Calculated Debye temperature, formation energy, bulk modulus and Young's modulus of crystals of space group Immm that contain silicon

All Debye temperature, formation energy, bulk modulus and Young's modulus values for the 8 crystals of space group Immm that contain silicon below were calculated in VASP at the PBEsol level.

```
crystal    elastic Debye temperature (K)  formation energy (eV/atom)  bulk modulus (GPa)  Young's modulus (GPa)
Si3SnO8                            860.7                     -2.4440               256.1                  375.3
HfSi3O8                            790.9                     -2.8689               263.5                  374.3
HfSiGe2O8                          649.8                     -2.4096               229.6                  304.3
SiGeSn2O8                          652.7                     -1.9496               224.9                  292.0
Zr2AlSi2                           519.4                     -0.8207               140.7                  212.0
NbWSi2                             394.7                     -0.1337               204.1                  209.2
TiNbSi2                            482.9                     -0.5364               158.2                  183.0
Sc2AlSi2                           587.9                     -0.7542               106.6                  173.9
```

The formation energy and the Debye temperature tend to move in opposite directions: where the formation energy is higher, the Debye temperature is mostly lower. Si3SnO8 and HfSi3O8 go against this: Si3SnO8 has the higher formation energy of the two (-2.4440 eV/atom against -2.8689 eV/atom), yet its Debye temperature is higher (860.7 K against 790.9 K).